# Selected crystals that contain arsenic: calculated shear modulus, formation energy and bulk modulus

The table lists the shear modulus, formation energy and bulk modulus of 9 crystals that contain arsenic, calculated with MACE-MPA-0+D3(BJ) in MACE.

<table>
<tr><th>crystal</th><th>structure</th><th>shear modulus (GPa)</th><th>formation energy (eV/atom)</th><th>bulk modulus (GPa)</th></tr>
<tr><td>Ti4Co4Sb3As</td><td>P-43m</td><td>83.22</td><td>-0.72</td><td>191.61</td></tr>
<tr><td>Al2AsP</td><td>R3m</td><td>38.14</td><td>-0.50</td><td>96.14</td></tr>
<tr><td>Al2InAs3</td><td>C222</td><td>28.51</td><td>-0.33</td><td>75.97</td></tr>
<tr><td>Al3GaSbAs3</td><td>R3m</td><td>31.24</td><td>-0.30</td><td>75.27</td></tr>
<tr><td>AlIn2AsP2</td><td>P3m1</td><td>29.77</td><td>-0.25</td><td>74.51</td></tr>
<tr><td>Be2SiGeAs4</td><td>I-4</td><td>43.34</td><td>-0.17</td><td>87.12</td></tr>
<tr><td>Sb3AsTe4Se2</td><td>R3m</td><td>19.11</td><td>-0.14</td><td>40.43</td></tr>
<tr><td>Ga3In3Sb4As2</td><td>Cm</td><td>21.23</td><td>-0.11</td><td>50.74</td></tr>
<tr><td>Ge2AsP</td><td>Cm</td><td>28.64</td><td>-0.01</td><td>51.12</td></tr>
</table>

The shear modulus ranges from 19.11 GPa for Sb3AsTe4Se2 to 83.22 GPa for Ti4Co4Sb3As. A higher bulk modulus mostly goes with a higher shear modulus in these crystals. Counter to this, Al2InAs3 combines a higher bulk modulus than AlIn2AsP2 (75.97 GPa against 74.51 GPa) with a lower shear modulus (28.51 GPa against 29.77 GPa).